The longitudinal speed of sound, shear modulus, bulk modulus and minimum optical phonon frequency of crystals that contain selenium

We look at 12 crystals that contain selenium in this table. The columns hold the longitudinal speed of sound, shear modulus, bulk modulus and minimum optical phonon frequency. Every value was calculated with UPET using PET-OMat-S.

| crystal | longitudinal speed of sound (km/s) | shear modulus (GPa) | bulk modulus (GPa) | min. optical phonon at Γ (cm⁻¹) |
|---|---|---|---|---|
| Pb3SeS2 (P2/m) | 3.3 | 25 | 49.9 | −26.97 |
| Pb3Se2S (C2/m) | 3.2 | 24 | 47.5 | 10.03 |
| CdPbSe2 (R-3m) | 3.3 | 22 | 53.3 | 45.21 |
| Zn2Cd3SeS4 (R3m) | 4.2 | 21 | 54.8 | 30.92 |
| Hg2SeS (R-3m) | 3.1 | 21 | 59.3 | −116.42 |
| CoCuTeSe (R3m) | 3.8 | 20 | 83.4 | 73.47 |
| AlTlSeS (P4/mmm) | 3.4 | 15 | 49.8 | −196.50 |
| Hg5Te4Se (Imm2) | 2.6 | 14 | 32.4 | 19.43 |
| NaGaSe2 (I-42d) | 3.3 | 10 | 27.3 | 51.63 |
| GaCu2BiSe4 (I-4) | 3.4 | 10 | 53.4 | 43.64 |
| ZnCd3PbTe4Se (C222) | 2.8 | 7 | 34.0 | 18.29 |
| RbBiP2Se6 (P2_1) | 2.1 | 5 | 12.5 | 22.73 |

Which crystal has the highest bulk modulus? It is CoCuTeSe, at 83.4 GPa. The lowest belongs to RbBiP2Se6, at 12.5 GPa. There is a trend here. As the longitudinal speed of sound goes up, the bulk modulus tends to go up too. Expect some exceptions. The trend does not hold for every pair. Compare AlTlSeS with Hg2SeS. The longitudinal speed of sound of AlTlSeS is 3.4 km/s, that of Hg2SeS is 3.1 km/s. But the bulk modulus of AlTlSeS is lower, at 49.8 GPa against 59.3 GPa. In this table, a negative phonon frequency stands for an imaginary one. An imaginary frequency means the structure is not stable in this form.